Calculated density and volume per atom of crystals of space group Pmc2_1 that contain antimony

Calculations with PET-MAD-S 1.6, run in UPET 0.3.1, provide the density and volume per atom of the 6 crystals of space group Pmc2_1 that contain antimony listed below. The mean atomic mass given in the table is derived from the composition rather than from the calculations.

| crystal | density (g/cm³) | mean atomic mass (u) | volume per atom (Å³) |
|---|---|---|---|
| Y2MgGeSb | 5.4 | 79.30 | 24.5 |
| TaSbO5 | 5.9 | 54.67 | 15.5 |
| Na2SrCdSb2 | 4.6 | 81.59 | 29.4 |
| K2SrCdSb2 | 4.3 | 86.96 | 33.6 |
| AlBSbAs | 4.8 | 58.62 | 20.5 |
| SrLi2CdSb2 | 4.8 | 76.24 | 26.4 |

A larger volume per atom is usually accompanied by a lower density in this table. Not every crystal fits. Y2MgGeSb has a larger volume per atom than AlBSbAs (24.5 Å³ against 20.5 Å³), but a higher density (5.4 g/cm³ against 4.8 g/cm³). Y2MgGeSb takes up more volume per atom than AlBSbAs yet is denser. The heavier average mass of its atoms, 79.30 u against 58.62 u, accounts for this. The density ranges from 4.3 g/cm³ for K2SrCdSb2 to 5.9 g/cm³ for TaSbO5.

Whether each of these crystals can actually be made is not settled by such calculations, and some are known only on paper.